Computed net spin moment per atom and lattice parameter a, crystals of space group P-62m

Given: the net spin moment per atom and lattice parameter a of 8 crystals of space group P-62m, as calculated with PBE in the unnamed code.

```
crystal	net moment per atom (μB)	a (Å)
FeReAs	0.1	5.9143
Zr6MnTe2	0.2	7.8202
HfFeGe	0.3	6.6782
ScFeGe	0.6	6.4777
Mn3Co3Sb2As	1.1	6.4181
Mn2P	1.2	6.0730
Mn2As	1.7	6.3753
Mn2Sb	1.8	6.9138
```

The largest net spin moment per atom belongs to Mn2Sb, at 1.8 μB, and the smallest net spin moment per atom to FeReAs, at 0.1 μB. No clear link between net spin moment per atom and lattice parameter a appears in these data. The net spin moment per atom grows at every step along Mn2P 1.2 μB, Mn2As 1.7 μB, Mn2Sb 1.8 μB, where one element moves down its group. For the 5 crystals that contain manganese, the mean net spin moment per atom is 1.2 μB. For the rest it is 0.3 μB.